Data for crystals of three elements: calculated mean nearest-neighbour distance and elastic constant C12

The table below lists the mean nearest-neighbour distance and elastic constant C12 of 12 crystals of three elements. All values were calculated with PET-MAD-S 1.6+D3(BJ) in UPET 0.3.1.

```
crystal,mean nearest-neighbour distance (Å),C12 (GPa)
KAgTe (P4/nmm),3.10,10.08
Sn3Se4S2 (R3),2.64,40.89
Mo4Te3Se5 (P3m1),2.58,23.23
Ba3CaH8 (Pm-3m),2.52,15.53
Ga2TeSe (P6_3mc),2.50,21.50
GaAgSe2 (I-42d),2.47,51.07
AlGa2As3 (P3m1),2.44,41.10
Ga2SeS (P-6m2),2.39,30.87
Al2SeS (P6_3mc),2.38,30.71
AlGa4P5 (I-4),2.35,47.93
SiSnC2 (P3m1),1.98,104.30
Si3PbC4 (P3m1),1.91,102.23
```

Among these crystals the elastic constant C12 is highest for SiSnC2 and lowest for KAgTe, with values of 104.30 GPa and 10.08 GPa. Broadly, the elastic constant C12 moves against the mean nearest-neighbour distance: a larger mean nearest-neighbour distance mostly goes with a lower elastic constant C12. One exception is Sn3Se4S2. Its mean nearest-neighbour distance is larger than that of Ga2TeSe (2.64 Å against 2.50 Å), yet its elastic constant C12 is higher (40.89 GPa against 21.50 GPa). Averaged over the 3 crystals that contain tellurium, the elastic constant C12 is 18.27 GPa, compared with 51.63 GPa for the rest.